## Calculated surface energy, minimum direct gap, electron affinity and ionisation energy for films with (110) faces

For 19 films with (110) faces, the table gives the surface energy, minimum direct gap, electron affinity and ionisation energy as calculated with PBE in VASP.

```
crystal         crystal structure    film  surface energy (J/m²)  minimum direct gap (eV)  electron affinity (eV)  ionisation energy (eV)
TiSnSe4(110)                 Imma   5.3 Å                  0.188                    0.634                     5.1                    5.62
NaAlAsI(110)                 Fmmm   8.8 Å                  0.229                    0.666                     3.7                    4.38
SnPb2S3(110)               I4/mmm   8.9 Å                  0.229                    0.745                     3.5                    4.26
CdPdO2(110)                  Pmna   5.3 Å                  0.917                    0.778                     4.4                    5.12
In2AsP(110)                 I-42d   6.4 Å                  0.546                    0.909                     4.4                    5.06
Ca3BN3(110)                P4/mmm   5.1 Å                  0.578                    0.916                     2.0                    2.91
GePbSe2(110)               P4/mmm   6.0 Å                  0.025                    1.007                     3.4                    4.40
CdSe(110)             zinc blende   8.8 Å                  0.260                    1.344                     4.4                    5.73
CdS(110)              zinc blende  12.4 Å                  0.347                    1.483                     4.5                    6.00
CaO(110)                rock salt   8.6 Å                  1.499                    1.976                     1.5                    3.53
ZnBeSe2(110)                I-42d   7.8 Å                  0.376                    2.659                     3.2                    5.90
Cs2GaAgF6(110)              Fm-3m  12.7 Å                  0.281                    2.683                     3.7                    6.40
Mg2SO(110)                 P4/mmm   4.9 Å                  0.094                    3.029                     2.7                    5.74
NaH(110)                rock salt   5.1 Å                  0.477                    3.216                     1.6                    3.87
SiO2(110)                   I-42d   7.1 Å                  1.899                    3.596                     4.6                    8.12
LiI(110)                rock salt  12.8 Å                  0.151                    3.779                     2.1                    5.93
CsCl(110)               rock salt  22.5 Å                  0.183                    4.197                     1.3                    5.46
CaHF(110)            half-Heusler   9.7 Å                  0.545                    4.198                     1.0                    4.82
Cs3K2Cl5(110)              P4/mmm   5.7 Å                  0.134                    4.216                     1.2                    5.45
```

There is no clear link between ionisation energy and surface energy here.